For 7 crystals of space group R-3m, the basal-plane thermal expansion coefficient at 300 K, isotopically pure lattice thermal conductivity at 300 K and refractive index were calculated with VASP at the PBEsol level and are given in the table.

| crystal | basal-plane thermal expansion coefficient at 300 K (×10⁻⁶/K) | lattice thermal conductivity at 300 K, single isotopes (W/(m K)) | long-wavelength refractive index |
|---|---|---|---|
| YCuO2 | 2.53 | 16 | 2.2 |
| LiAlO2 | 9.51 | 25 | 1.7 |
| RbLaO2 | 9.95 | 5 | 2.0 |
| KYS2 | 11.84 | 5 | 2.2 |
| NaInS2 | 14.58 | 3 | 2.5 |
| MgCN2 | 14.73 | 25 | 1.8 |
| Ca2AsI | 17.02 | 2 | 2.6 |

There is a tendency for the isotopically pure lattice thermal conductivity at 300 K to be lower in crystals whose refractive index is higher. One exception is YCuO2. Its refractive index is higher than that of RbLaO2 (2.2 against 2.0), but its isotopically pure lattice thermal conductivity at 300 K, 16 W/(m K), is higher than that of RbLaO2, 5 W/(m K).

Ca2AsI has the highest refractive index (2.6) and LiAlO2 the lowest (1.7). Of the crystals in the table, 3 contain oxygen. Their mean refractive index is 2.0, while that of the others is 2.3.